The table lists the calculated band gap, electron affinity and ionisation energy of 8 films that contain niobium, obtained at the PBE0@PBE level with GPAW. All crystal structures had been relaxed beforehand using PBEsol.

| crystal | crystal structure | film | band gap (eV) | electron affinity (eV) | ionisation energy (eV) |
|---|---|---|---|---|---|
| NbPO5(100) | P4/nmm | 16.1 Å | 5.201 | 4.126 | 9.327 |
| YNbO4(001) | P2/c | 7.9 Å | 6.329 | 2.450 | 8.779 |
| Li2TaNbO6(11-20) | R-3 | 7.7 Å | 5.402 | 3.091 | 8.493 |
| LaNbO4(001) | I4_1/a | 5.7 Å | 6.977 | 1.351 | 8.328 |
| LiNbO3(11-20) | R3c | 5.1 Å | 6.219 | 1.675 | 7.894 |
| NbNO(001) | P2_1/c | 7.6 Å | 3.655 | 4.223 | 7.878 |
| Nb2O5(100) | Pmmn | 9.5 Å | 4.726 | 3.141 | 7.867 |
| NaNbO3(11-20) | R3c | 5.5 Å | 5.876 | 1.477 | 7.353 |

The band gap and the electron affinity tended to move in opposite directions in this table. The tendency did not hold for YNbO4(001) and NaNbO3(11-20). Although YNbO4(001) had the larger band gap, 6.329 eV against 5.876 eV, its electron affinity was larger (2.450 eV against 1.477 eV).